Below are 14 crystals of two elements with their minimum direct gaps, calculated with vdW-DF-C09 using SIESTA. Before the calculations, each structure was relaxed with PBE. The mean atomic mass is not a calculated result. It follows from the formula.

| crystal | mean atomic mass (u) | minimum direct gap (eV) |
|---|---|---|
| Sc2O3 (R-3c) | 28 | 4.2 |
| SiO2 (I4_1/amd) | 20 | 6.3 |
| Nb3N5 (Cmcm) | 44 | 1.0 |
| Cu2O (Pn-3m) | 48 | 0.4 |
| HfO2 (rutile) | 70 | 3.7 |
| In2O3 (R-3c) | 56 | 0.9 |
| SiO2 (C222_1) | 20 | 5.9 |
| Cs2S3 (Cmc2_1) | 72 | 1.4 |
| BP (zinc blende) | 21 | 3.4 |
| AlAs (zinc blende) | 51 | 1.9 |
| Al2S3 (P6_1) | 30 | 3.2 |
| Al2O3 (R-3c) | 20 | 5.8 |
| SiC (P6_3mc) | 20 | 3.1 |
| Ga2O3 (R-3c) | 37 | 2.5 |

Ordering the crystals by rising minimum direct gap puts them roughly in order of falling mean atomic mass. Compare HfO2 and Nb3N5. The minimum direct gap is 3.7 eV for HfO2 and 1.0 eV for Nb3N5, so HfO2 has the larger minimum direct gap. Still, its mean atomic mass of 70 u is higher than the 44 u of Nb3N5. The mean minimum direct gap is 5.1 eV among the 3 crystals that contain silicon and 2.6 eV among the others.